### Computed volume per atom and formation energy for crystals that contain hafnium

The table below lists the volume per atom and formation energy of 14 crystals that contain hafnium, calculated with LDA in GPAW 26.7.0. No calculation is involved in the mean atomic mass, which is obtained from the formula of each crystal.

```
crystal	structure	mean atomic mass (u)	volume per atom (Å³)	formation energy (eV/atom)
HfNbB4	P6/mmm	52	9.198	-0.95
Hf3TiO8	P-43m	59	10.316	-3.76
ZrHf2NbO8	Pmm2	56	10.441	-3.59
HfTaNbC3	I4mm	81	11.125	-0.79
Hf3TiO8	Pmm2	59	11.666	-3.69
HfC	rock salt	95	12.001	-1.02
HfSiC2	P-6m2	58	12.553	0.44
HfC	P3m1	95	13.492	0.40
HfTi3Si4	Pmmm	54	14.543	-0.58
HfTaSi4	Pmma	79	15.014	-0.49
Hf4SiGe3S4	I-42m	91	16.360	-1.28
Hf2Ge2SeS	P4mm	102	17.218	-1.15
CaHfPt2	Amm2	152	18.977	-0.88
ZrHfS6	Pm	58	19.315	-1.42
```

For the crystals listed, the formation energy varies without any clear dependence on the volume per atom. Taken as a group, the 3 crystals that contain oxygen average -3.68 eV/atom in formation energy. The others average -0.70 eV/atom. At 0.44 eV/atom, HfSiC2 has the highest formation energy in the table, and Hf3TiO8 (P-43m), at -3.76 eV/atom, has the lowest.

From calculations alone, it cannot be told whether all of these crystals can be made, and a number of them exist only on paper.